Below are 7 crystals of space group I4_1/amd with their static permittivity and effective hole mass. All values were calculated with PBEsol using Quantum ESPRESSO.

| crystal | static relative permittivity | hole mass (mₑ) |
|---|---|---|
| SnO2 | 9.60 | 3.38 |
| HfSiO4 | 11.73 | 2.36 |
| SnSiO4 | 12.09 | 2.44 |
| ZrSiO4 | 12.75 | 2.37 |
| SrCu2O2 | 14.86 | 0.66 |
| ScInN2 | 46.32 | 0.56 |
| TiO2 | 50.35 | 1.40 |

The largest effective hole mass in the table belongs to SnO2, at 3.38 mₑ, and the smallest effective hole mass belongs to ScInN2, at 0.56 mₑ. On the whole, a higher static permittivity goes along with a smaller effective hole mass in this table.

SnSiO4 and HfSiO4 go against the trend. With 12.09 against 11.73, SnSiO4 has the higher static permittivity, yet its effective hole mass of 2.44 mₑ is larger than the 2.36 mₑ of HfSiO4. For the 3 crystals that contain silicon, the mean effective hole mass comes to 2.39 mₑ. The remaining crystals average 1.50 mₑ.